## Calculated work function and density of states near the Fermi level of films with (111) faces

The table below lists the work function and density of states near the Fermi level of 11 films with (111) faces, all calculated with PBE in PySCF 2.15.1.

<table>
<tr><th>crystal</th><th>crystal structure</th><th>film</th><th>work function (eV)</th><th>DOS within 0.2 eV of the Fermi level (states/eV per atom)</th></tr>
<tr><td>TaAg3(111)</td><td>Cu3Au type</td><td>9.6 Å</td><td>4.40</td><td>1.53</td></tr>
<tr><td>AgPt2(111)</td><td>–</td><td>7 Å, Pt at the surface</td><td>5.96</td><td>1.31</td></tr>
<tr><td>La3Sn(111)</td><td>Cu3Au type</td><td>11.7 Å</td><td>3.10</td><td>1.30</td></tr>
<tr><td>Ru(111)</td><td>fcc</td><td>13.2 Å</td><td>4.97</td><td>1.23</td></tr>
<tr><td>W(111)</td><td>bcc</td><td>5.5 Å</td><td>4.13</td><td>0.78</td></tr>
<tr><td>Cs2MoCl6(111)</td><td>Fm-3m</td><td>18.4 Å</td><td>4.98</td><td>0.78</td></tr>
<tr><td>TiH2(111)</td><td>–</td><td>8 Å, H at the surface</td><td>4.27</td><td>0.75</td></tr>
<tr><td>In2Au(111)</td><td>antifluorite</td><td>11.6 Å</td><td>3.98</td><td>0.49</td></tr>
<tr><td>Ti3H4I2(111)</td><td>–</td><td>8 Å, I at the surface</td><td>2.87</td><td>0.47</td></tr>
<tr><td>Cu(111)</td><td>fcc</td><td>12.6 Å</td><td>4.79</td><td>0.31</td></tr>
<tr><td>Ag(111)</td><td>fcc</td><td>16.8 Å</td><td>4.48</td><td>0.28</td></tr>
</table>

At one end of the range is AgPt2(111), whose work function is largest in the table at 5.96 eV, and at the other end is Ti3H4I2(111), whose work function is smallest, at 2.87 eV. If you compare the density of states near the Fermi level with the work function crystal by crystal, no clear trend appears. Compare TaAg3(111) and Ag(111). Their work function is very similar, 4.40 eV against 4.48 eV, while the density of states near the Fermi level is 1.53 states/eV per atom for TaAg3(111) and 0.28 states/eV per atom for Ag(111). Taking the mean work function of the 3 crystals that contain silver gives 4.95 eV, and the same mean for all the others gives 4.14 eV.